**Crystals that contain germanium: mean nearest-neighbour distance and shear modulus**

The table holds 11 crystals that contain germanium with their mean nearest-neighbour distance and shear modulus, all calculated with SevenNet-l3i5 using SevenNet 0.13.0.

| crystal | structure | mean nearest-neighbour distance (Å) | shear modulus (GPa) |
|---|---|---|---|
| SiGe3S8 | C2 | 2.1938 | 14.6 |
| NiPt3Si2Ge2 | Pm | 2.4221 | 30.3 |
| HfSiGe2N4O2 | P1 | 1.7655 | 42.3 |
| Zn2Ge2AsP3 | C2 | 2.3829 | 28.3 |
| HfTiSi3Ge | C2 | 2.6285 | 68.9 |
| Ni2PdPtGe4 | Pm | 2.4274 | 35.5 |
| Mn8Ru4SiGe3 | P-43m | 2.5259 | 37.6 |
| Si2Ge3Sn | I-4m2 | 2.4691 | 28.1 |
| SiGe2CN4O2 | P1 | 1.5884 | 78.4 |
| PdPtSiGe | Pmc2_1 | 2.4602 | 31.0 |
| GeSnTe2 | P4/mmm | 3.1093 | 27.8 |

The mean nearest-neighbour distance runs from 1.5884 Å for SiGe2CN4O2 up to 3.1093 Å for GeSnTe2. I checked whether the mean nearest-neighbour distance tracks the shear modulus, and in this set it does not in any clear way. For Zn2Ge2AsP3 and GeSnTe2 the shear modulus is almost the same (28.3 GPa, 27.8 GPa). The mean nearest-neighbour distance is not: 2.3829 Å for Zn2Ge2AsP3, 3.1093 Å for GeSnTe2.